# Sheets that contain bromine: mean nearest-neighbour distance, layer spacing and energy above the bulk

The table gives calculated values of the mean nearest-neighbour distance, layer spacing and energy above the bulk for 9 sheets that contain bromine. The calculations were done in UPET with PET-OMat-S+D3(BJ).

| crystal | form | mean nearest-neighbour distance (Å) | layer spacing (Å) | energy above the bulk (J/m²) |
|---|---|---|---|---|
| HfBrN | 2 layers | 2.371 | 9.7480 | 0.323 |
| MgBr2 | 4 layers | 2.674 | 6.2533 | 0.215 |
| InBr3 | 2 layers | 2.710 | 6.3582 | 0.187 |
| Ti2BrN2Cl | 2 layers | 2.227 | 9.2057 | 0.356 |
| Zn2PBr | 3 layers | 2.366 | 6.7983 | 0.307 |
| Bi2I5Br | 4 layers | 3.019 | 6.8935 | 0.191 |
| TiPBr | 5 layers | 2.488 | 5.9245 | 0.509 |
| TiBrN | 2 layers | 2.203 | 8.2507 | 0.295 |
| NiBr2 | 2 layers | 2.528 | 6.0317 | 0.288 |

As a rough trend, the mean nearest-neighbour distance is smaller for crystals whose energy above the bulk is higher. TiPBr and TiBrN go against this tendency. TiPBr has the higher energy above the bulk of the two (0.509 J/m² against 0.295 J/m²), but its mean nearest-neighbour distance (2.488 Å) is larger than that of TiBrN (2.203 Å). The energy above the bulk ranges from 0.187 J/m² for InBr3 up to 0.509 J/m² for TiPBr. A mean energy above the bulk of 0.387 J/m² is found for the 3 crystals that contain titanium, while the other crystals have a mean of 0.252 J/m².